Here we have 10 crystals of three elements. For each one the table gives the minimum optical phonon frequency, Debye temperature and Poisson's ratio. These are calculated values, from PET-OMat-S runs in UPET 0.3.1.

```
crystal      structure  min. optical phonon at Γ (cm⁻¹)  elastic Debye temperature (K)  Poisson's ratio
Sc4In3N7          C2/m                           109.61                            611            0.245
Sc4GaN5           R-3m                            83.61                            706            0.269
YTiFe4           F-43m                           158.01                            368            0.272
Ti5MoN6           C2/m                          -123.77                            756            0.276
Mn2CoNi5          Pmmm                           154.46                            474            0.280
Lu2MgC2          P-3m1                           135.00                            311            0.318
Na3CrI6          P-31c                            20.07                            110            0.329
MgZnSn    half-Heusler                           135.60                            195            0.349
W6Si2Ge          P-62m                            41.26                            265            0.393
AuSnBi            P3m1                            74.20                             93            0.419
```

Look at the minimum optical phonon frequency and Poisson's ratio columns side by side. No clear trend appears in this set. For YTiFe4 the minimum optical phonon frequency is 158.01 cm⁻¹. No crystal in the table goes above that. For Ti5MoN6 it is -123.77 cm⁻¹, and none goes below. Look for negative numbers in the phonon frequencies. They are imaginary frequencies, written with a minus sign. When one appears, the structure is not stable as it stands.